Computed density of states near the Fermi level, surface energy, work function and mean nearest-neighbour distance for films with (111) faces

Below are 8 films with (111) faces with their density of states near the Fermi level, surface energy, work function and mean nearest-neighbour distance. All values were calculated with LDA using GPAW 26.7.0.

```
crystal     crystal structure    film  DOS within 0.2 eV of the Fermi level (states/eV per atom)  surface energy (J/m²)  work function (eV)  mean nearest-neighbour distance (Å)
CoSi2(111)           fluorite   6.1 Å                                                      0.556                   1.73               5.279                                2.264
Al3Co(111)         Cu3Au type   6.5 Å                                                      0.637                   1.07               4.536                                2.552
Al2Au(111)       antifluorite   6.9 Å                                                      0.585                   1.25               4.553                                2.553
MnPt3(111)         Cu3Au type   4.4 Å                                                      1.219                   2.17               5.561                                2.666
LiCd(111)               Fd-3m  11.2 Å                                                      0.343                   0.74               3.222                                2.737
Te(111)                 Pm-3m   3.6 Å                                                      0.786                   0.64               4.249                                2.792
Al(111)                   fcc  14.0 Å                                                      0.463                   0.97               4.164                                2.818
Li3Sb(111)         Cu3Au type   9.5 Å                                                      0.421                   0.51               4.065                                2.847
```

Li3Sb(111) comes out on top for mean nearest-neighbour distance with 2.847 Å, while CoSi2(111) sits at the bottom with 2.264 Å. On the whole, a higher surface energy goes along with a smaller mean nearest-neighbour distance in this table. Compare MnPt3(111) with Al3Co(111). Although the surface energy of MnPt3(111) is higher (2.17 J/m² against 1.07 J/m²), its mean nearest-neighbour distance is larger, at 2.666 Å against 2.552 Å.